This table holds ionisation energy and band gap of 12 films with (11-20) faces. Each value is a PBEsol result from GPAW.

\begin{tabular}{lrrrr}
\hline
crystal & crystal structure & film & ionisation energy (eV) & band gap (eV) \\
\hline
NaBiS2(11-20) & R-3m & 16.1 Å & 4.81 & 1.44 \\
SiGe(11-20) & wurtzite & 5.9 Å, H-capped & 5.07 & 2.09 \\
Cd4BiPCl2(11-20) & – & 9 Å, Bi at the surface & 4.77 & 0.66 \\
GaInBiAs(11-20) & R3m & 4.4 Å & 4.75 & 1.05 \\
MgZnS2(11-20) & R3m & 7.8 Å & 6.25 & 2.82 \\
Al2PN(11-20) & R3m & 5.2 Å & 5.22 & 0.77 \\
MgCdTeS(11-20) & R3m & 4.3 Å & 6.03 & 2.54 \\
Si2Sn(11-20) & P3m1 & 6.2 Å, H-capped & 4.75 & 1.39 \\
KMgAs(11-20) & P6\_3mc & 6.7 Å & 3.80 & 0.75 \\
MgZn2S3(11-20) & P3m1 & 5.8 Å & 6.02 & 2.64 \\
Zn2AsI(11-20) & P3m1 & 8.3 Å & 5.20 & 1.58 \\
HgTe(11-20) & wurtzite & 11.5 Å & 4.99 & 0.66 \\
\hline
\end{tabular}

The ionisation energy ranges from 3.80 eV for KMgAs(11-20) to 6.25 eV for MgZnS2(11-20). Sorting by band gap brings out a trend. A larger band gap generally means a higher ionisation energy. The tendency does not always hold. For GaInBiAs(11-20), the band gap is larger than for HgTe(11-20) (1.05 eV against 0.66 eV), and still its ionisation energy is lower (4.75 eV against 4.99 eV). Mean ionisation energy: 5.78 eV for the 4 crystals that contain sulfur, 4.82 eV for the others.